Results for sheets that contain cadmium: layer spacing and mean nearest-neighbour distance

Here we have 8 sheets that contain cadmium. Their layer spacing and mean nearest-neighbour distance were computed with PET-OMat-S+D3(BJ), using UPET 0.3.1.

```
crystal                           form  layer spacing (Å)  mean nearest-neighbour distance (Å)
ZnCdCl4                       2 layers              5.861                                2.514
CdMoTeO6                      2 layers              9.108                                1.873
CdHgCl4                       2 layers              5.877                                2.668
CaCdCl4                       2 layers              5.826                                2.678
Cd2AsI    turned 180°, I over a hollow              7.253                                2.690
CaCdBr4                       3 layers              6.313                                2.829
CdI2                          4 layers              6.878                                3.002
Sc2CdSe4       turned 180°, Se over Sc             12.958                                2.554
```

The largest layer spacing in the table belongs to Sc2CdSe4 (12.958 Å), the smallest to CaCdCl4 (5.826 Å). Knowing the mean nearest-neighbour distance of a crystal here tells you little about its layer spacing. ZnCdCl4 and Sc2CdSe4 have nearly the same mean nearest-neighbour distance (2.514 Å and 2.554 Å), but clearly different layer spacings: 5.861 Å against 12.958 Å. Taking the 3 crystals that contain chlorine on their own gives a mean layer spacing of 5.855 Å, against 8.502 Å for the others.